**Tin vacancies in crystals that contain oxygen compared by maximum shift of a host atom and outward shift of the neighbours**

For 15 tin vacancies in crystals that contain oxygen, the maximum shift of a host atom and outward shift of the neighbours were calculated with MACE-MPA-0, using MACE, and the results are collected in the following table.

| crystal | crystal structure | defect | max. shift of a host atom (Å) | mean outward shift of neighbours (Å) |
|---|---|---|---|---|
| CdSnO3 | C2/m | Sn vacancy, cell of 29 atoms | 0.37 | 0.204 |
| TiSn3O8 | Cmmm | Sn vacancy (site 1 of 2), cell of 23 atoms | 0.45 | 0.137 |
| Mg2GeSnO6 | R3 | Sn vacancy, cell of 39 atoms | 0.42 | 0.204 |
| SnO2 | P4_2/mnm | Sn vacancy, +3% biaxial strain in the (001) plane, cell of 23 atoms | 0.13 | 0.113 |
| SiGeSn2O8 | P2/m | Sn vacancy, cell of 47 atoms | 0.22 | 0.032 |
| GeSnO4 | P2_1/c | Sn vacancy, cell of 35 atoms | 0.20 | 0.059 |
| Cd3Cu2Sn3O8 | C2 | Sn vacancy (site 1 of 2), cell of 31 atoms | 1.83 | 0.391 |
| HfSnO4 | P-42_1m | Sn vacancy, cell of 47 atoms | 0.24 | 0.160 |
| Ca3SnO | Pm-3m | Sn vacancy, cell of 34 atoms | 0.06 | 0.050 |
| Sn3PbO4 | – | Sn vacancy (site 1 of 2), sheet, cell of 31 atoms | 0.37 | 0.359 |
| Si3GeSn4O16 | Imm2 | Sn vacancy (site 3 of 4), cell of 23 atoms | 0.11 | 0.053 |
| SnO | – | Sn vacancy, sheet, cell of 35 atoms | 0.30 | 0.298 |
| MgCdSn2O6 | R3 | Sn vacancy (site 1 of 2), cell of 39 atoms | 0.35 | 0.227 |
| Zn2GeSnO6 | R3 | Sn vacancy, cell of 39 atoms | 0.46 | 0.127 |
| SnSiO4 | I4_1/amd | Sn vacancy, cell of 35 atoms | 0.15 | 0.110 |

At the extremes of the table are the Sn vacancy in Cd3Cu2Sn3O8, whose maximum shift of a host atom of 1.83 Å is the largest maximum shift of a host atom listed, and the Sn vacancy in Ca3SnO, whose maximum shift of a host atom of 0.06 Å is the smallest maximum shift of a host atom. Crystals with a larger outward shift of the neighbours tend, on the whole, to have a larger maximum shift of a host atom as well. The Sn vacancy in SnO departs from this tendency. Its outward shift of the neighbours is larger than that of the Sn vacancy in Zn2GeSnO6 (0.298 Å against 0.127 Å), yet its maximum shift of a host atom is smaller (0.30 Å against 0.46 Å). A mean maximum shift of a host atom of 0.85 Å is found for the 3 crystals that contain cadmium, as against 0.26 Å for the rest of the table.